This table gives calculated values of the degree of spin polarisation near the Fermi level and density of states near the Fermi level for 12 crystals that contain iron. The calculations used AM05 and were carried out in VASP. The atomic positions and cell shapes were taken from earlier relaxations carried out with PBEsol.

```
crystal            degree of spin polarisation (%)  DOS within 0.2 eV of the Fermi level (states/eV per atom)
LaFe2PbO6 (R32)                               51.7                                                        0.4
CrFeTe2 (P-3m1)                               63.1                                                        0.5
FeCoB2 (I-4m2)                                44.4                                                        0.6
ZrGa2Fe2 (I4/mmm)                              3.4                                                        0.6
FeNi (P4/mmm)                                 40.6                                                        0.6
Fe3Mo3Sn2 (Amm2)                               2.0                                                        0.7
FeCoNi2 (Pmma)                                54.9                                                        0.7
Fe3NiB2 (Fmm2)                                19.7                                                        0.7
ZrFe2Sn2 (I4/mmm)                             50.6                                                        0.9
Fe2Ge (P6_3/mmc)                              40.9                                                        1.0
Fe6AuPt (P4/mmm)                              62.8                                                        1.0
MnFe3 (P4/mmm)                                41.6                                                        1.1
```

The degree of spin polarisation near the Fermi level does not follow the density of states near the Fermi level in any recognizable way across the crystals listed. The values of the degree of spin polarisation near the Fermi level span the interval between 2.0 %, found for Fe3Mo3Sn2, and 63.1 %, found for CrFeTe2.